### Calculated band gap and effective electron mass for crystals of space group R3m

Calculated band gap and effective electron mass of 9 crystals of space group R3m. Method LDA, program FLEUR. Geometries come from a relaxation with r2SCAN+D3(BJ). Mean atomic mass follows from the formula, not from the calculations.

| crystal | band gap (eV) | mean atomic mass (u) | electron mass (mₑ) |
|---|---|---|---|
| GaInS2 | 0.814 | 62.17 | 0.152 |
| MoS2 | 0.815 | 53.36 | 0.643 |
| Al2SeS | 1.205 | 41.25 | 0.458 |
| BiSbTeSe2 | 0.457 | 123.26 | 0.120 |
| GaSe | 0.729 | 74.35 | 0.101 |
| CdPbTe2 | 0.475 | 143.70 | 0.278 |
| In2SeS | 0.446 | 85.17 | 0.100 |
| WS2 | 0.963 | 82.65 | 0.557 |
| Sb2TeSeS | 0.651 | 96.43 | 0.942 |

Al2SeS tops the table in band gap with 1.205 eV, and In2SeS comes last with 0.446 eV. Crystals with a larger band gap mostly have a lower mean atomic mass. Against the trend, CdPbTe2 has a larger band gap than In2SeS, 0.475 eV against 0.446 eV, while its mean atomic mass of 143.70 u is higher than the 85.17 u of In2SeS.